# On the maximum gap near the Fermi level and distance to the site's neighbours of antimony-doped crystals that contain oxygen

We calculated the maximum gap near the Fermi level and distance to the site's neighbours of 9 antimony-doped crystals that contain oxygen with PBEsol, running the unnamed code, and the values are set out in the table below.

| crystal | crystal structure | defect | max. gap near the Fermi level (eV) | mean distance to neighbours (Å) |
|---|---|---|---|---|
| InGaZnO4 | R3m | Sb-doped, cell of 28 atoms | 0.7 | 2.273 |
| CdSnO3 | R-3 | Sb-doped, cell of 40 atoms | 0.9 | 2.030 |
| Ba3SiO5 | I4/mcm | Sb-doped, cell of 36 atoms | 1.7 | 1.961 |
| ZrO2 | P2_1/c | Sb-doped, cell of 48 atoms | 1.8 | 2.199 |
| Si2GeSnO8 | C2 | Sb-doped, cell of 48 atoms | 1.8 | 1.979 |
| HfSn3O8 | C222 | Sb-doped, cell of 48 atoms | 2.1 | 2.059 |
| Ca2SiO4 | I4/mmm | Sb-doped, cell of 35 atoms | 2.7 | 2.035 |
| TaBiO4 | P-1 | Sb-doped, cell of 24 atoms | 2.8 | 2.427 |
| SiO2 | P1 | Sb-doped, cell of 48 atoms | 3.5 | 1.968 |

The maximum gap near the Fermi level and the distance to the site's neighbours did not show any clear connection here. Of all the crystals listed, Sb-doped TaBiO4 had the largest distance to the site's neighbours and Sb-doped Ba3SiO5 the smallest. The mean distance to the site's neighbours was 1.986 Å for the 4 crystals that contain silicon and 2.198 Å for the others.